**Calculated values of density and mean nearest-neighbour distance: crystals of space group P6_3/mmc**

The following values of density and mean nearest-neighbour distance for 10 crystals of space group P6_3/mmc are calculated, not measured. The calculations used PBEsol as implemented in the unnamed plane-wave code. No calculation is needed for the mean atomic mass, which is determined by the formula.

\begin{tabular}{lrrr}
\hline
crystal & density (g/cm³) & mean nearest-neighbour distance (Å) & mean atomic mass (u) \\
\hline
Hf3Bi & 14.2 & 3.06 & 186.1 \\
Zr3Bi & 9.0 & 3.10 & 120.7 \\
In3Au & 8.6 & 2.83 & 135.4 \\
Ti3Bi & 8.1 & 2.85 & 88.1 \\
Cr3Ge & 8.0 & 2.46 & 57.2 \\
AlMo3C2 & 7.7 & 2.22 & 56.5 \\
In3Co & 7.3 & 2.57 & 100.8 \\
SrAgAs & 6.2 & 2.83 & 90.1 \\
Zr2Al3C4 & 4.9 & 2.10 & 34.6 \\
Sc3GeC2 & 4.2 & 2.37 & 38.6 \\
\hline
\end{tabular}

The largest mean nearest-neighbour distance here belongs to Zr3Bi (3.10 Å), and the smallest to Zr2Al3C4 (2.10 Å). Crystals with a larger mean nearest-neighbour distance generally have a higher mean atomic mass as well, though not without exception. The tendency does not hold for Ti3Bi and In3Co. Although Ti3Bi has a larger mean nearest-neighbour distance (2.85 Å, against 2.57 Å for In3Co), its mean atomic mass of 88.1 u is lower than the 100.8 u of In3Co. For Ti3Bi 2.85 Å, Zr3Bi 3.10 Å, Hf3Bi 3.06 Å, which differ only in one element taken from successive rows of the same group, the mean nearest-neighbour distance does not vary monotonically.